Crystals of the CdI2 type compared by band gaps

r2SCAN+D3(BJ) calculations in VASP gave the band gaps listed here for 7 crystals of the CdI2 type. All structures had been relaxed with PBE+D3(BJ) first. Mean atomic mass comes from the formula, not from the calculations.

```
crystal,band gap (eV),mean atomic mass (u)
MgCl2,6.41,31.7
MgBr2,5.21,61.4
MgI2,4.08,92.7
SnO2,2.28,50.2
SnS2,1.53,60.9
SnSe2,0.61,92.2
CuCl2,0.00,44.8
```

Of all entries, MgCl2 has the largest band gap, at 6.41 eV, while CuCl2 has the smallest, at 0.00 eV. In this table, mean atomic mass and band gap show no clear relation. With mean atomic mass 92.7 u for MgI2 and 92.2 u for SnSe2, the two are close, yet their band gaps differ clearly: 4.08 eV against 0.61 eV.